**The surface energy and electron affinity of films with (11-20) faces**

The table below lists the calculated surface energy and electron affinity of 17 films with (11-20) faces, obtained with PBEsol in VASP 6.6.1.

| crystal | crystal structure | film | surface energy (J/m²) | electron affinity (eV) |
|---|---|---|---|---|
| Mg2PCl(11-20) | P-6m2 | 9.0 Å | 0.196 | 3.3 |
| Cs2SnF6(11-20) | P-3m1 | 6.3 Å | 0.255 | 2.2 |
| AlGa3As3P(11-20) | R3m | 7.9 Å | 0.740 | 4.2 |
| Ga5AsP4(11-20) | R3m | 7.8 Å | 0.812 | 4.2 |
| GaInSb2(11-20) | R3m | 4.5 Å | 0.400 | 3.9 |
| In2BiP(11-20) | R3m | 6.6 Å | 0.396 | 4.5 |
| Cd5SeS4(11-20) | R3m | 6.2 Å | 0.430 | 4.1 |
| Al3Ga2SbAs4(11-20) | R3m | 8.1 Å | 0.678 | 4.2 |
| Mg2ZnCdS4(11-20) | R-3m | 7.4 Å | 0.712 | 4.2 |
| Zn5Te3Se2(11-20) | R3m | 8.4 Å | 0.306 | 3.6 |
| CdPbS2(11-20) | R-3m | 4.0 Å | 0.270 | 3.2 |
| GaInSbP(11-20) | R3m | 6.3 Å | 0.427 | 4.8 |
| ZnCd4Te4Se(11-20) | R3m | 6.7 Å | 0.293 | 3.8 |
| ZnPtAs2(11-20) | R3m | 4.0 Å | 0.375 | 4.6 |
| Mg3Te2S(11-20) | P3m1 | 8.7 Å | 0.340 | 3.4 |
| Na5BrCl4(11-20) | R-3m | 4.0 Å | 0.291 | 2.0 |
| KLuF4(11-20) | R-3m | 5.9 Å | 0.324 | 2.0 |

There is a general trend for the surface energy to be higher where the electron affinity is larger. Still, there are departures from the trend, such as GaInSbP(11-20) and Ga5AsP4(11-20). Here GaInSbP(11-20) has the larger electron affinity, at 4.8 eV against 4.2 eV, while its surface energy is lower, at 0.427 J/m² against 0.812 J/m². Of the crystals in the table, 3 contain indium. Their mean electron affinity is 4.4 eV, against 3.5 eV for the others.